We calculated the maximum atomic spin moment and mean nearest-neighbour distance of 12 crystals of space group C2/m with PBEsol, running the calculations in VASP 6.6.1. The table gathers the results. The mean atomic mass was not calculated in the usual sense. You can get it from the formula alone.

```
crystal     mean atomic mass (u)  max. spin moment of an atom (μB)  mean nearest-neighbour distance (Å)
Co2PtIr                   126.29                             1.728                                 2.58
VPt2Te2Se4                112.47                             1.536                                 2.54
Fe2PdPt                   103.30                             2.838                                 2.64
Ni3Pd2                     77.78                             0.744                                 2.51
FeCo2Pd                    70.03                             2.752                                 2.49
SrZrFe4Ge4                 69.27                             1.900                                 2.45
Co5Ru                      65.96                             1.635                                 2.45
FeCo4                      58.32                             2.464                                 2.43
AlFe2BiO6                  44.36                             1.712                                 1.83
BaMoP2O8                   35.27                             1.665                                 1.68
KVO2                       30.51                             1.570                                 2.17
MnH4Br2O2                  27.86                             4.434                                 1.40
```

Of all the crystals listed, MnH4Br2O2 has the largest maximum atomic spin moment and Ni3Pd2 the smallest maximum atomic spin moment, with 4.434 μB and 0.744 μB. Knowing the mean atomic mass of a crystal in this table tells you little about its maximum atomic spin moment.

We cannot tell from these calculations whether all of the crystals can be made. Some of them exist only on paper.